**Values of elastic constant C11 and bulk modulus for crystals that contain lanthanum**

Below are 9 crystals that contain lanthanum with their elastic constant C11 and bulk modulus. The values come from calculations with MACE-MPA-0, run in MACE 0.3.16.

| crystal | structure | C11 (GPa) | bulk modulus (GPa) |
|---|---|---|---|
| KLaTa2O6 | P4/mmm | 345.53 | 191.24 |
| LaAlO3 | R-3c | 335.61 | 189.26 |
| LaYGa2O6 | P4/mmm | 305.87 | 187.15 |
| La4ZrHf2O12 | R-3 | 287.49 | 143.03 |
| La4Zr3O12 | R-3 | 277.83 | 135.84 |
| LaZnRu2 | P6_3/mmc | 153.42 | 120.98 |
| LaInPt | P-62m | 127.01 | 82.21 |
| Li2LaIn | Heusler | 101.11 | 51.67 |
| Li2LaAl | Heusler | 95.74 | 50.57 |

KLaTa2O6 has the highest bulk modulus in the table, 191.24 GPa. Li2LaAl has the lowest bulk modulus, 50.57 GPa. Here the elastic constant C11 and the bulk modulus put the crystals in one and the same order. The table can be split by whether the crystals contain oxygen. The 5 that do have a mean bulk modulus of 169.30 GPa. The others have a mean of 76.36 GPa.